Results for crystals of space group I-42m: density of states near the Fermi level, mean nearest-neighbour distance and band gap

Using VASP at the PBE level, we calculated the density of states near the Fermi level, mean nearest-neighbour distance and band gap of 11 crystals of space group I-42m. The table summarizes the results. The mean atomic mass is not a calculated result but follows from the chemical formula.

```
crystal	DOS within 0.2 eV of the Fermi level (states/eV per atom)	mean atomic mass (u)	mean nearest-neighbour distance (Å)	band gap (eV)
Cu3SbS4	0.289	55.1	2.33	0.0
Cu2GeO4	0.493	37.7	1.84	0.0
V2CrO6	0.497	27.8	1.83	0.0
CoCu2SnS4	0.317	54.1	2.30	0.0
SrCaRu2O6	0.467	42.6	2.10	0.0
TiAu4S4	0.046	107.1	2.44	0.0
BaCaTa2O6	0.248	63.5	2.19	0.0
NiCu2SnS4	0.680	54.1	2.28	0.0
BaCaRu2O6	0.434	47.6	2.13	0.0
SrRu2PbO6	0.492	59.3	2.12	0.0
MnCu2SnTe4	0.267	101.4	2.65	0.0
```

A larger mean nearest-neighbour distance mostly goes with a higher mean atomic mass. The trend does not hold for CoCu2SnS4 and SrRu2PbO6. Although the mean nearest-neighbour distance of CoCu2SnS4 is larger (2.30 Å versus 2.12 Å), its mean atomic mass, 54.1 u, is lower than that of SrRu2PbO6, 59.3 u. Another counterexample involves Cu3SbS4 and BaCaTa2O6. Although Cu3SbS4 has the larger mean nearest-neighbour distance of the two (2.33 Å against 2.19 Å), its mean atomic mass of 55.1 u is lower than the value of 63.5 u for BaCaTa2O6. Among these crystals, the mean nearest-neighbour distance of MnCu2SnTe4 is largest, at 2.65 Å. That of V2CrO6 is smallest, at 1.83 Å.